The table below lists Poisson's ratio, elastic constant C13 and Young's modulus for 16 crystals that contain zinc, all calculated with CHGNet 0.3.0 in the chgnet package.

```
crystal    structure  Poisson's ratio  C13 (GPa)  Young's modulus (GPa)
Y2ZnNiO6         R-3            0.369      110.3                 124.70
ZnSiN2          P3m1            0.356       91.5                 131.43
ZnO         wurtzite            0.377       91.2                  90.06
MgZn4CdO6       P3m1            0.371       81.1                  81.74
MgZn2O3         P3m1            0.377       77.1                  83.72
ZnGeN2          P3m1            0.340       74.3                 110.79
MgZnCd2O4        R3m            0.381       70.4                  67.69
ZnCu2GeS4      I-42m            0.426       63.5                  29.91
ZnSnP2         I-42d            0.410       54.8                  32.93
CaZn5         P6/mmm            0.372       52.5                  47.19
ZnGeP2         I-42d            0.426       51.7                  25.61
ZnS         wurtzite            0.350       49.7                  60.68
ZnSiP2         I-42d            0.372       46.5                  41.77
ZnSnPF        P4/mmm            0.378       40.9                  54.49
Zn2SeS         P-4m2            0.282       31.7                  50.23
ZnSe        wurtzite            0.333       28.7                  46.41
```

In most cases a higher elastic constant C13 goes along with a higher Young's modulus. ZnCu2GeS4 and ZnSnPF are a case where it does not hold. ZnCu2GeS4 has 63.5 GPa for elastic constant C13 and ZnSnPF has 40.9 GPa, yet the Young's modulus of ZnCu2GeS4 is lower, at 29.91 GPa against 54.49 GPa. For Young's modulus, the range runs from 25.61 GPa for ZnGeP2 up to 131.43 GPa for ZnSiN2. The 4 crystals that contain phosphorus have a mean Young's modulus of 38.70 GPa, against 77.05 GPa for the rest.